Below are the electron affinity, minimum direct gap and ionisation energy of 14 films that contain calcium, all computed with HSE06 using VASP 6.6.1. The structures were relaxed beforehand with PBEsol, a different method.

```
crystal            crystal structure                     film  electron affinity (eV)  minimum direct gap (eV)  ionisation energy (eV)
CaMgSi(001)                     Pnma                    8.2 Å                   2.258                     0.51                   2.765
Ca4P2O(100)                   I4/mmm                   11.1 Å                   2.511                     0.67                   3.184
SrCaPBr(110)                  P4/mmm                    9.2 Å                   2.373                     1.31                   3.681
Ca4Sb2Se(11-20)                P-6m2                   12.4 Å                   2.465                     1.43                   3.882
SrCa2O3(001)                       –  14 Å, Sr at the surface                   1.082                     2.82                   3.902
CaLiGaAs2(11-20)                P3m1                    8.3 Å                   3.198                     1.30                   4.501
Ba6Sr5Ca4S15(100)                  –  11 Å, Ca at the surface                   2.263                     2.61                   4.855
CaCdAsBr(11-20)                P-6m2                    7.2 Å                   2.510                     2.54                   4.963
CaTe(001)                  rock salt                    9.4 Å                   2.493                     2.61                   5.098
Ca2SF2(11-20)                      –  10 Å, Ca at the surface                   1.267                     3.97                   5.227
CaMgTe2(11-20)                  P3m1                    7.1 Å                   2.580                     3.26                   5.819
Ca2MgO3(001)                       –  14 Å, Mg at the surface                   2.263                     4.41                   6.634
CaTiO3(001)                     Pnma                    8.0 Å                   3.294                     3.83                   7.126
CaBr2(001)                      Pnnm                   10.8 Å                   1.773                     5.51                   7.281
```

Crystals with a higher ionisation energy mostly have a larger minimum direct gap as well. One exception is CaCdAsBr(11-20) compared with SrCa2O3(001): a higher ionisation energy (4.963 eV against 3.902 eV), but a smaller minimum direct gap (2.54 eV against 2.82 eV). Likewise, CaLiGaAs2(11-20) has a higher ionisation energy than Ca4Sb2Se(11-20) (4.501 eV against 3.882 eV), yet its minimum direct gap is smaller, at 1.30 eV against 1.43 eV. At 5.51 eV, the minimum direct gap of CaBr2(001) is the largest in the table. At 0.51 eV, that of CaMgSi(001) is the smallest.